Table 1 gives calculated values of densities of states near the Fermi level for 15 crystals of space group Fm-3m. The calculations used PBE and were run in SIESTA 5.4.2. The atomic positions and cell shapes had been optimised with PBEsol in advance. Unlike the other columns, the mean atomic mass comes from the formula alone.

| crystal | DOS within 0.2 eV of the Fermi level (states/eV per atom) | mean atomic mass (u) |
|---|---|---|
| Rb2KVF6 | 0.76 | 37.50 |
| CaLaMn2O6 | 0.13 | 38.49 |
| Sr2FeSeO6 | 0.09 | 40.61 |
| Sr2TiNbO6 | 0.20 | 41.20 |
| Fe3Si | 0.69 | 48.91 |
| Sr2FeWO6 | 0.19 | 51.09 |
| Sr2CoWO6 | 0.43 | 51.40 |
| FeCoNi6 | 1.15 | 58.37 |
| Ba2NiMoS6 | 0.65 | 62.17 |
| Rb2WCl6 | 1.17 | 63.05 |
| ScPb2PS6 | 0.47 | 68.27 |
| Fe3Sn | 0.82 | 71.56 |
| MnNi6Pt | 1.14 | 75.27 |
| CuPt7 | 1.18 | 178.64 |
| GaPt7 | 1.13 | 179.41 |

The density of states near the Fermi level ranges from 0.09 states/eV per atom for Sr2FeSeO6 to 1.18 states/eV per atom for CuPt7. In most cases, a higher mean atomic mass goes with a higher density of states near the Fermi level. The trend does not hold for Sr2FeWO6 relative to Rb2KVF6. The mean atomic mass is higher for Sr2FeWO6 (51.09 u) than for Rb2KVF6 (37.50 u). The density of states near the Fermi level of Sr2FeWO6 (0.19 states/eV per atom) is nonetheless lower than that of Rb2KVF6 (0.76 states/eV per atom).